Table of mean nearest-neighbour distance, transverse speed of sound and bulk modulus for crystals with the rock-salt structure

The table lists the mean nearest-neighbour distance, transverse speed of sound and bulk modulus of 13 crystals with the rock-salt structure. All values were calculated with LAK in VASP.

```json
[
  {"crystal": "LiBr", "mean nearest-neighbour distance (Å)": 2.7493, "transverse speed of sound (km/s)": 2.27, "bulk modulus (GPa)": 28.26},
  {"crystal": "NaCl", "mean nearest-neighbour distance (Å)": 2.8013, "transverse speed of sound (km/s)": 3.15, "bulk modulus (GPa)": 32.66},
  {"crystal": "NaBr", "mean nearest-neighbour distance (Å)": 2.9360, "transverse speed of sound (km/s)": 2.61, "bulk modulus (GPa)": 35.33},
  {"crystal": "GeTe", "mean nearest-neighbour distance (Å)": 3.0545, "transverse speed of sound (km/s)": 2.57, "bulk modulus (GPa)": 42.79},
  {"crystal": "LaP", "mean nearest-neighbour distance (Å)": 3.0635, "transverse speed of sound (km/s)": 3.12, "bulk modulus (GPa)": 75.33},
  {"crystal": "GaN", "mean nearest-neighbour distance (Å)": 2.1257, "transverse speed of sound (km/s)": 3.99, "bulk modulus (GPa)": 184.44},
  {"crystal": "ZnO", "mean nearest-neighbour distance (Å)": 2.1624, "transverse speed of sound (km/s)": 3.36, "bulk modulus (GPa)": 189.85},
  {"crystal": "NiO", "mean nearest-neighbour distance (Å)": 2.1196, "transverse speed of sound (km/s)": 4.13, "bulk modulus (GPa)": 229.55},
  {"crystal": "HfC", "mean nearest-neighbour distance (Å)": 2.3312, "transverse speed of sound (km/s)": 3.99, "bulk modulus (GPa)": 249.91},
  {"crystal": "ZrN", "mean nearest-neighbour distance (Å)": 2.3142, "transverse speed of sound (km/s)": 4.64, "bulk modulus (GPa)": 250.81},
  {"crystal": "TiN", "mean nearest-neighbour distance (Å)": 2.1370, "transverse speed of sound (km/s)": 5.98, "bulk modulus (GPa)": 276.22},
  {"crystal": "HfN", "mean nearest-neighbour distance (Å)": 2.2742, "transverse speed of sound (km/s)": 3.46, "bulk modulus (GPa)": 276.70},
  {"crystal": "TaN", "mean nearest-neighbour distance (Å)": 2.2192, "transverse speed of sound (km/s)": 2.66, "bulk modulus (GPa)": 332.38}
]
```

Among these crystals, the transverse speed of sound of TiN is highest, at 5.98 km/s. The transverse speed of sound of LiBr is lowest, at 2.27 km/s. As a rule of thumb, a larger mean nearest-neighbour distance comes with a lower transverse speed of sound in this table. Some crystals do not follow it. The trend does not hold for LaP and LiBr. Mean nearest-neighbour distance: 3.0635 Å for LaP, 2.7493 Å for LiBr. Transverse speed of sound: 3.12 km/s for LaP, 2.27 km/s for LiBr. So LaP has the larger mean nearest-neighbour distance, but its transverse speed of sound is higher. In the series TiN 5.98 km/s, ZrN 4.64 km/s, HfN 3.46 km/s, one element moves down its group. The transverse speed of sound falls at each step. A similar mean nearest-neighbour distance does not mean a similar transverse speed of sound. GaN and TiN have 2.1257 Å and 2.1370 Å, but 3.99 km/s and 5.98 km/s. Of the crystals listed, 5 contain nitrogen. On average their transverse speed of sound is 4.15 km/s. The other crystals average 3.15 km/s.